The table lists the density of states near the Fermi level and defect formation energy of 7 point defects in crystals that contain tantalum. All values were calculated with PBE in CP2K 2026.2.

```
crystal,crystal structure,defect,DOS within 0.4 eV of the Fermi level (states/eV per atom),defect formation energy (eV)
Ta2NbN3,P-6,"Ta vacancy (3-fold site), cell of 35 atoms",0.22,4.8
TaNb3C4,P-6m2,"Nb interstitial, cell of 33 atoms",0.40,4.7
Ta3NbC4,P4/mmm,"Ta vacancy (site 2 of 2), cell of 31 atoms",0.31,4.5
HfTaAlC,P-3m1,"C vacancy (next to 6 Hf), cell of 31 atoms",0.39,3.2
Ta3B2,P4/mbm,"Ta vacancy (12-fold site), cell of 29 atoms",0.34,2.2
TaNbAl6,C2/m,"Ta-on-Al antisite (next to 8 Al, 3 Nb and 1 Ta), cell of 24 atoms",0.32,1.8
Ta2NbSi6,C222,"Nb-on-Ta antisite, cell of 36 atoms",0.31,-0.2
```

Looking at the defect formation energy and the density of states near the Fermi level together, we find no clear relation between them. In the table, the defect formation energy ranges from −0.2 eV for the Nb-on-Ta antisite in Ta2NbSi6 to 4.8 eV for the Ta vacancy in Ta2NbN3. So the Ta vacancy in Ta2NbN3 has the highest defect formation energy and the Nb-on-Ta antisite in Ta2NbSi6 the lowest defect formation energy. We only look at neutral defects. Their energies refer to exchange of atoms with the pure elements.